Each row is one of 14 crystals of space group P-4m2, with its calculated maximum zone-centre phonon frequency without LO shift, minimum optical phonon frequency and mean nearest-neighbour distance. The method was SevenNet-l3i5, and the program was SevenNet.

```
crystal     max. phonon at Γ, no LO shift (cm⁻¹)  min. optical phonon at Γ (cm⁻¹)  mean nearest-neighbour distance (Å)
Rb3K3Au2O2                                254.77                               30                                2.944
Mg3Au8Pd                                  215.33                              −48                                2.821
In6SbAs2P3                                317.81                               37                                2.639
MnFeNi3Pd3                                276.95                               54                                2.579
Zr3HfS8                                   359.42                              −36                                2.574
NbCo3Cu3Os                                237.20                               64                                2.555
GePb2C                                    429.60                               55                                2.500
Zn2SeS                                    267.07                               78                                2.402
Al4AsP3                                   424.87                               96                                2.391
In2O3                                     566.49                             −103                                2.223
Cu2BrN                                    526.28                               63                                2.098
ZrHfO4                                    652.59                               37                                2.078
NbVO4                                     601.64                             −164                                2.019
Al2O3                                     831.57                             −248                                1.951
```

The largest mean nearest-neighbour distance belongs to Rb3K3Au2O2 (2.944 Å), and the smallest mean nearest-neighbour distance to Al2O3 (1.951 Å). Sort the rows by mean nearest-neighbour distance, and the maximum zone-centre phonon frequency without LO shift mostly falls. Exceptions exist. Take In6SbAs2P3: its mean nearest-neighbour distance, 2.639 Å, is larger than that of NbCo3Cu3Os, 2.555 Å. Yet its maximum zone-centre phonon frequency without LO shift, 317.81 cm⁻¹, is higher than that of NbCo3Cu3Os, 237.20 cm⁻¹. The table lists imaginary frequencies as negative numbers. A structure with such a mode is not stable as given.